Using VASP and PBEsol, the Poisson's ratio and lattice parameter b were calculated for 13 crystals of space group P2/m that contain oxygen. The results are tabulated below.

| crystal | Poisson's ratio | b (Å) |
|---|---|---|
| Mg4TiSnO8 | 0.24 | 3.005 |
| Mg4GaCuO6 | 0.26 | 3.033 |
| SiGe2SnO8 | 0.27 | 2.924 |
| Mg4ZnCdO6 | 0.27 | 3.043 |
| Hf2SiGeO8 | 0.28 | 2.996 |
| SiGeSn2O8 | 0.28 | 3.009 |
| AlGaCu2O4 | 0.32 | 2.910 |
| ScAlCu2O4 | 0.33 | 3.027 |
| MgZn4CdO6 | 0.34 | 3.068 |
| AlInCu2O4 | 0.34 | 3.060 |
| GaInCu2O4 | 0.36 | 3.136 |
| GaInAg2O4 | 0.37 | 3.130 |
| ScInCu2O4 | 0.37 | 3.258 |

The Poisson's ratios and lattice parameters b broadly follow each other: where the Poisson's ratio is higher, the lattice parameter b is mostly larger too. AlGaCu2O4 and Mg4GaCuO6 run counter to this tendency. AlGaCu2O4 has the higher Poisson's ratio of the two, 0.32 against 0.26, but a smaller lattice parameter b, 2.910 Å against 3.033 Å. A mean Poisson's ratio of 0.36 is found for the 4 crystals that contain indium, against 0.29 for all other entries.